Films with (010) faces, computed electron affinity and surface energy

The table lists the electron affinity and surface energy of 8 films with (010) faces, calculated with r2SCAN in VASP 6.6.1.

\begin{tabular}{lrrrr}
\hline
crystal & crystal structure & film & electron affinity (eV) & surface energy (J/m²) \\
\hline
Pb5Se2S3(010) & Immm & 9.2 Å & 3.4 & 0.28 \\
Sn2Pb3S5(010) & C2/m & 8.8 Å & 3.3 & 0.29 \\
Cu2SnTe3(010) & Imm2 & 6.4 Å & 4.7 & 0.31 \\
NaNO2(010) & Imm2 & 8.1 Å & 4.4 & 0.45 \\
Sc4AlN5(010) & Immm & 6.7 Å & 2.9 & 1.29 \\
ZrHfO4(010) & Pc & 5.0 Å & 3.6 & 1.83 \\
MgZnO2(010) & C2/m & 7.5 Å & 3.6 & 2.10 \\
AlBN2(010) & Pmc2\_1 & 15.1 Å & 2.9 & 3.07 \\
\hline
\end{tabular}

Across these crystals, the electron affinity does not follow the surface energy in any clear way.